**Point defects in crystals that contain germanium compared by outward shift of the neighbours and maximum shift of a host atom**

The values in the following table, the outward shift of the neighbours and maximum shift of a host atom of 20 point defects in crystals that contain germanium, were obtained from LDA calculations in GPAW.

| crystal | crystal structure | defect | mean outward shift of neighbours (Å) | max. shift of a host atom (Å) |
|---|---|---|---|---|
| SiGe3 | R-3m | Ge-on-Si antisite, +1% biaxial strain in the (0001) plane, cell of 32 atoms | 0.033 | 0.0 |
| SiGe9 | R3m | Si-on-Ge antisite (site 2 of 9), cell of 30 atoms | -0.037 | 0.0 |
| SiGeSe2S2 | C2 | S-on-Se antisite, cell of 30 atoms | -0.042 | 0.1 |
| Si3Ge3N8 | Pm | Si-on-Ge antisite (site 1 of 3), cell of 28 atoms | -0.079 | 0.1 |
| Si3Ge2C | I-4m2 | Ge-on-Si antisite (next to 2 C), cell of 30 atoms | 0.098 | 0.1 |
| V3Ge | Pm-3n | Ge-on-V antisite, cell of 32 atoms | 0.045 | 0.1 |
| Si5Ge4Sn3 | P3m1 | Ge-on-Sn antisite (site 3 of 3), cell of 36 atoms | -0.135 | 0.1 |
| Si2GeN4 | Pm | N vacancy (site 4 of 8), cell of 27 atoms | -0.071 | 0.2 |
| Ge3Sn | P3m1 | Ge-on-Sn antisite (site 1 of 2), cell of 32 atoms | -0.124 | 0.2 |
| Nb3Ge | Pm-3n | Nb vacancy, cell of 31 atoms | -0.001 | 0.2 |
| Si4Ge3Sn | Pmm2 | Si vacancy (site 1 of 4), cell of 31 atoms | -0.260 | 0.3 |
| Si2Ge5C | P3m1 | C-on-Si antisite (next to 4 Ge), −0.5% biaxial strain in the (0001) plane, cell of 32 atoms | -0.266 | 0.4 |
| Si5Ge3 | Cm | Si vacancy (site 5 of 5), cell of 31 atoms | -0.113 | 0.4 |
| SiGe | Pmm2 | Ge vacancy (site 4 of 4), cell of 23 atoms | -0.351 | 0.5 |
| Si9Ge | R3m | Si vacancy (site 4 of 9), cell of 29 atoms | -0.282 | 0.5 |
| Si14GeSn | P-42m | Si vacancy (site 2 of 5), cell of 31 atoms | -0.318 | 0.5 |
| Si5GeN8 | Pm | Si vacancy (site 4 of 5), cell of 27 atoms | 0.429 | 0.8 |
| SiGe7 | R3 | Si vacancy, cell of 31 atoms | -0.382 | 1.1 |
| SiGe10Sn | Pm | Ge vacancy (site 10 of 10), cell of 23 atoms | -0.460 | 2.0 |
| SiGe2Sn | Cm | Si vacancy (site 2 of 3), cell of 23 atoms | -0.538 | 2.1 |

On the whole, the maximum shift of a host atom is smaller where the outward shift of the neighbours is larger, although the rule is not strict. Not every pair fits, however. Compared with the Ge-on-Sn antisite in Si5Ge4Sn3, the Si vacancy in Si5GeN8 has the larger outward shift of the neighbours, 0.429 Å against -0.135 Å, and still its maximum shift of a host atom of 0.8 Å is larger than the 0.1 Å of the Ge-on-Sn antisite in Si5Ge4Sn3. Among these crystals, the Si vacancy in SiGe2Sn has the smallest outward shift of the neighbours, -0.538 Å, and the Si vacancy in Si5GeN8 the largest, 0.429 Å.